## Table of interlayer binding energy and layer spacing for sheets that contain iodine

Calculations with PBE+D3(BJ) in VASP provided the interlayer binding energy and layer spacing of the 11 sheets that contain iodine in the table.

```
crystal                            form  binding energy of the two layers (J/m²)  layer spacing (Å)
Al2GePbI2            parallel, I over I                                   0.1917              12.66
NbIN              turned 180°, I over I                                   0.4010              12.08
LaLuGeI2            parallel, I over Lu                                   0.2481              10.58
Hf2IBrN2            parallel, I over Br                                   0.2532              10.52
MgI2              turned 180°, I over I                                   0.1396               7.52
Cd2AsI     turned 180°, I over a hollow                                   0.2841               7.28
CuI        turned 180°, I over a hollow                                   0.3219               7.08
PbI2                parallel, I over Pb                                   0.1863               7.08
Zn2PI                parallel, I over I                                   0.3156               7.04
CdI2                parallel, I over Cd                                   0.2091               6.88
NiICl            turned 180°, Cl over I                                   0.2037               6.60
```

The data give no indication of a systematic dependence of the interlayer binding energy on the layer spacing. PbI2 and Zn2PI have nearly the same layer spacing (7.08 Å and 7.04 Å) but clearly different values of interlayer binding energy (0.1863 J/m² and 0.3156 J/m²).